Listed below are distance to the site's neighbours, maximum gap near the Fermi level and change in volume per atom of 13 point defects in crystals that contain nitrogen. Every value was calculated with PBE using Quantum ESPRESSO.

| crystal | crystal structure | defect | mean distance to neighbours (Å) | max. gap near the Fermi level (eV) | change in volume (%) |
|---|---|---|---|---|---|
| Y3Sc2InN6 | P3m1 | 16.7% Ti | 2.2324 | 0.385 | −1.2 |
| YScAlN3 | P3m1 | O-doped, cell of 24 atoms | 2.2709 | 0.428 | −0.4 |
| Sc3In2N5 | C2/m | O-doped, cell of 30 atoms | 2.3621 | 1.210 | 0.0 |
| Al2GaN3 | P6_3mc | 4.17% C | 1.9677 | 2.454 | 0.5 |
| BN | I-4m2 | O-doped, −2% biaxial strain in the (001) plane, cell of 32 atoms | 1.6460 | 3.639 | 0.6 |
| ScAlGa2N4 | P3m1 | Hf-doped, cell of 32 atoms | 2.0491 | 2.276 | 0.6 |
| Ge2SiN4 | P2_1/m | 6.25% O | 1.9244 | 1.896 | 1.7 |
| Hf3Si3N8 | R3 | 12.5% C | 1.9088 | 0.990 | 2.3 |
| Sc3AlN4 | R-3m | Cd-doped, cell of 32 atoms | 2.2974 | 0.479 | 3.0 |
| Si2GeN4 | Pm | 8.33% Sb | 2.0749 | 1.880 | 3.1 |
| Si3Ge3N8 | P-6 | 12.5% O | 1.9584 | 2.074 | 3.9 |
| Si3N4 | I-43d | 16.7% Sb | 2.0561 | 1.670 | 11.6 |
| SrMg2N2 | P-3m1 | 25% Sb | 2.6409 | 0.374 | 13.7 |

The maximum gap near the Fermi level does not follow the change in volume per atom in any clear way across these crystals. On average, the change in volume per atom is 0.4 % for the 5 crystals that contain scandium and 4.7 % for the others.